This table covers 15 crystals of two elements. The columns give mean nearest-neighbour distance, minimum direct gap and formation energy, calculated with r2SCAN+D3(BJ)-ATM using the unnamed plane-wave code. Unlike the other columns, the mean atomic mass follows from the formula and was not calculated.

\begin{tabular}{lrrrr}
\hline
crystal & mean nearest-neighbour distance (Å) & minimum direct gap (eV) & mean atomic mass (u) & formation energy (eV/atom) \\
\hline
HfSe2 (P2\_1/c) & 2.660 & 1.27 & 112.14 & -1.413 \\
GaSe (P6\_3/mmc) & 2.445 & 1.51 & 74.35 & -0.683 \\
HfS2 (P2\_1/c) & 2.532 & 1.58 & 80.87 & -1.807 \\
WSe2 (P6\_3/mmc) & 2.530 & 1.60 & 113.93 & -0.620 \\
Zr3N4 (I-43d) & 2.070 & 2.04 & 47.10 & -1.610 \\
C5Br4 (P2\_1/c) & 1.611 & 2.09 & 42.19 & 0.107 \\
Hf3N4 (I-43d) & 2.048 & 2.32 & 84.50 & -1.689 \\
C5Cl4 (P2\_1/c) & 1.536 & 2.33 & 22.43 & -0.085 \\
V2O5 (Pmmn) & 1.686 & 2.42 & 25.98 & -2.464 \\
NbCl5 (P2\_1/c) & 2.288 & 2.45 & 45.03 & -1.506 \\
H4C5 (P2\_1/c) & 1.120 & 3.36 & 7.12 & -0.067 \\
Ga2O3 (Pbcn) & 1.932 & 3.47 & 37.49 & -2.047 \\
Ga2O3 (R-3c) & 1.922 & 3.87 & 37.49 & -2.105 \\
Ta2O5 (C2/c) & 1.890 & 3.88 & 63.13 & -3.102 \\
Y2O3 (P-3m1) & 2.266 & 5.25 & 45.16 & -3.876 \\
\hline
\end{tabular}

HfSe2 has the largest mean nearest-neighbour distance in the table, at 2.660 Å. H4C5 has the smallest, at 1.120 Å. The mean nearest-neighbour distance and the mean atomic mass tend to rise together. The tendency does not hold for NbCl5 and Hf3N4. NbCl5 has a larger mean nearest-neighbour distance (2.288 Å vs. 2.048 Å). Its mean atomic mass is nonetheless lower (45.03 u vs. 84.50 u).